Comparison of crystals of three elements by calculated Young's modulus and elastic constant C13

For 10 crystals of three elements, the Young's modulus and elastic constant C13 were calculated with SevenNet-l3i5 using SevenNet 0.13.0, and the results are given in the table. Unlike the other quantities, the mean atomic mass was not calculated but derived from the formula.

```
crystal,mean atomic mass (u),Young's modulus (GPa),C13 (GPa)
MgZn4S5 (R3m),44.6,71,41.4
Hf2Ta3C5 (R-3m),96.0,413,201.0
VMoC (P3m1),53.0,194,169.5
MgCo6Si6 (P6/mmm),42.0,216,129.2
Al2GaF9 (P4/mmm),24.6,174,38.4
LaZn2B (P6_222),70.1,21,37.6
Ca5Te4O (I4/mmm),72.7,47,16.2
YScN2 (P4/mmm),40.5,286,101.3
MgSiN2 (P3m1),20.1,176,76.8
ZrGeO4 (P-42_1m),38.0,246,144.1
```

In most cases, the Young's modulus is higher where the elastic constant C13 is higher. Counter to the trend, VMoC shows a Young's modulus of 194 GPa, which is lower than the 286 GPa found for YScN2, even though VMoC has the higher elastic constant C13 (169.5 GPa against 101.3 GPa). Values of the elastic constant C13 range from 16.2 GPa for Ca5Te4O to 201.0 GPa for Hf2Ta3C5.